The following values of mean nearest-neighbour distance and formation energy were calculated for 12 crystals that contain molybdenum with PET-OMat-S, using UPET 0.3.1.

\begin{tabular}{lrrr}
\hline
crystal & structure & mean nearest-neighbour distance (Å) & formation energy (eV/atom) \\
\hline
Ta5Mo3 & P4/mmm & 2.7773 & -0.1560 \\
LiTa2Mo & Heusler & 2.7721 & 0.1874 \\
NbCrMo & Imma & 2.6648 & 0.0405 \\
Ti3Cu5Mo2 & P3m1 & 2.6490 & 0.1495 \\
NbMo2Ge6 & C222 & 2.6471 & -0.1692 \\
Ti2Cu5AgMo2 & P4mm & 2.6053 & 0.0779 \\
Mo6PbSe4S4 & P-1 & 2.4866 & -0.6170 \\
Ru3MoGe4 & R3 & 2.4561 & -0.1926 \\
Ni2IrMoSi4 & Pm & 2.3989 & -0.3969 \\
Ta4WMoC2N4 & Cm & 2.2198 & -0.8453 \\
Ti4MoN3 & P6\_3/mmc & 2.1909 & -1.3387 \\
VMo2N3 & Pmn2\_1 & 2.1217 & -0.7132 \\
\hline
\end{tabular}

LiTa2Mo shows the highest formation energy, 0.1874 eV/atom, while Ti4MoN3 shows the lowest formation energy, -1.3387 eV/atom. The formation energy is mostly higher where the mean nearest-neighbour distance is larger, though not in every case. The tendency does not hold for Ta5Mo3 and Ti3Cu5Mo2. The mean nearest-neighbour distance of Ta5Mo3 is larger, 2.7773 Å against 2.6490 Å, but its formation energy, -0.1560 eV/atom, is lower than that of Ti3Cu5Mo2, 0.1495 eV/atom.